Results for films that contain aluminium: work function and density of states near the Fermi level

I used SIESTA with vdW-DF to calculate the work function and density of states near the Fermi level for 10 films that contain aluminium. The table gives the values I obtained. The atomic positions and cell shapes come from a relaxation that I had done before with PBE.

| crystal | crystal structure | film | work function (eV) | DOS within 0.2 eV of the Fermi level (states/eV per atom) |
|---|---|---|---|---|
| AlFe2W(110) | Heusler | 8.3 Å | 4.62 | 0.76 |
| Al2CoRu(110) | Heusler | 8.3 Å | 4.58 | 0.82 |
| Al2NiAg(010) | C2/m | 4.3 Å | 4.13 | 0.82 |
| Al3In2Co5Cu5(100) | – | 7 Å, In at the surface | 4.07 | 0.89 |
| VAl3(100) | I4/mmm | 5.7 Å | 4.16 | 0.70 |
| Al3Co5Cu5Sn2(100) | – | 7 Å, Sn at the surface | 4.18 | 0.87 |
| Al2CuAg(11-20) | R3m | 8.6 Å | 3.93 | 0.36 |
| ZrAl(11-20) | WC type | 10.8 Å | 2.85 | 0.76 |
| Ti2Al3Co5Cu5(100) | – | 7 Å, Ti at the surface | 3.62 | 0.79 |
| Al5As2N3(100) | I-4m2 | 5.3 Å | 4.09 | 0.10 |

I also checked whether the work function depends on the density of states near the Fermi level, but the values in the table show no clear link. The density of states near the Fermi level ranges from 0.10 states/eV per atom for Al5As2N3(100) to 0.89 states/eV per atom for Al3In2Co5Cu5(100). If I only take the 4 crystals that contain cobalt, the mean density of states near the Fermi level is 0.84 states/eV per atom. The other crystals give a mean of 0.58 states/eV per atom.